Results for crystals that contain selenium: effective hole mass and band gap

Below are calculated values of the effective hole mass and band gap for 7 crystals that contain selenium. The method is PBE, and the program is CP2K 2026.2. The crystal structures had been relaxed with LDA before these calculations.

```
crystal            hole mass (mₑ)  band gap (eV)
CsRb3WSeO6 (P3)               1.8            2.5
Cs3RbWSeO6 (P3)               1.1            2.3
Cs2Rb2WSeO6 (P3)              1.0            2.3
Zn3Cd2Se2S3 (R3m)             0.3            1.2
Cd8Se7S (Pm)                  0.2            0.8
NaTaSeS (P-6m2)               0.5            0.5
GaInSe3 (Cm)                  0.7            0.4
```

At the top of the range in band gap stands CsRb3WSeO6, with 2.5 eV. At the bottom stands GaInSe3, with 0.4 eV. As a tendency, the effective hole mass is larger in crystals whose band gap is larger. This does not hold for every pair. Zn3Cd2Se2S3 does not fit the pattern when set beside GaInSe3. Its band gap is larger (1.2 eV against 0.4 eV). Its effective hole mass is smaller (0.3 mₑ against 0.7 mₑ).